**Calculated distance to the site's neighbours and maximum gap near the Fermi level for point defects in crystals that contain selenium**

The table covers 7 point defects in crystals that contain selenium. For each one it lists the distance to the site's neighbours and maximum gap near the Fermi level, as calculated in VASP 6.6.1 with SCAN.

\begin{tabular}{lrrrr}
\hline
crystal & crystal structure & defect & mean distance to neighbours (Å) & max. gap near the Fermi level (eV) \\
\hline
Pb2SeS & R-3m & Bi-doped, +1.5\% biaxial strain in the (0001) plane, cell of 28 atoms & 2.927 & 0.547 \\
BeSe & zinc blende & S-doped, cell of 54 atoms & 2.146 & 3.110 \\
Pb5Se4S & Immm & 25\% P & 2.936 & 0.246 \\
Hf2SnSe3S3 & – & Te-doped, sheet, cell of 27 atoms & 2.889 & 0.528 \\
GeSnSb2Te3Se2 & Cm & 25\% Pb & 3.101 & 0.304 \\
MoSeS & – & 25\% Bi, sheet & 2.723 & 0.270 \\
Sb2Se3 & – & 16.7\% As, sheet & 2.687 & 0.785 \\
\hline
\end{tabular}

The largest distance to the site's neighbours in the table belongs to GeSnSb2Te3Se2 with 25% Pb, at 3.101 Å, and the smallest to S-doped BeSe, at 2.146 Å. As a rule, the crystals with a larger maximum gap near the Fermi level have a smaller distance to the site's neighbours, though the rule is not strict. A counterexample is Bi-doped Pb2SeS, which has a larger maximum gap near the Fermi level than MoSeS with 25% Bi (0.547 eV against 0.270 eV) and still a distance to the site's neighbours that is larger (2.927 Å against 2.723 Å).